## Table of band gaps for crystals that contain fluorine

Here are 11 crystals that contain fluorine. The columns show band gaps. These are calculated values. The method is revPBE, and the program is GPAW. The structures came from an earlier relaxation. That relaxation used PBEsol. The mean atomic mass comes straight from the chemical formula. It is not part of the calculations.

\begin{tabular}{lrr}
\hline
crystal & mean atomic mass (u) & band gap (eV) \\
\hline
Li2NF (P-6m2) & 11.7 & 0.00 \\
LiF (rock salt) & 13.0 & 9.32 \\
Li4CuAsF3 (P6/mmm) & 24.8 & 0.00 \\
NaAsF6 (R-3) & 26.5 & 5.52 \\
Cs2MnH5F (I4mm) & 38.3 & 2.00 \\
CsBrF6 (R-3) & 40.9 & 4.07 \\
CsNbF6 (R-3) & 42.5 & 5.64 \\
Cs2MnF6 (Fm-3m) & 48.3 & 2.74 \\
TaNbS2F4 (P4/mmm) & 51.7 & 0.00 \\
Ag2F3 (R-3c) & 54.5 & 0.00 \\
BaF2 (P-62m) & 58.4 & 6.61 \\
\hline
\end{tabular}

There is no clear trend between the band gap and the mean atomic mass. High and low values are mixed.